### Calculated transverse speed of sound, Young's modulus and volume per atom of crystals of space group Cmmm

For 7 crystals of space group Cmmm we calculated the transverse speed of sound, Young's modulus and volume per atom with r2SCAN in VASP. The values are set out in the following table.

```
crystal,transverse speed of sound (km/s),Young's modulus (GPa),volume per atom (Å³)
Si3GeO8,6.498,497.2,8.17
SnPb3Se4,1.995,75.7,28.97
NbAl6W,4.155,251.2,15.24
Al3Ni5,3.557,225.4,11.34
Al3Pd5,2.798,184.4,14.34
HfSi2SnO8,4.625,362.9,9.98
Al3Pt5,2.336,219.8,14.56
```

Crystals whose Young's modulus is higher mostly show a higher transverse speed of sound as well. Compare Al3Pt5 with Al3Pd5: Young's modulus 219.8 GPa against 184.4 GPa, transverse speed of sound 2.336 km/s against 2.798 km/s. Here the higher Young's modulus comes with a lower transverse speed of sound, contrary to the tendency. For Young's modulus, the extremes are Si3GeO8 at 497.2 GPa and SnPb3Se4 at 75.7 GPa, the former being the highest and the latter the lowest in the table.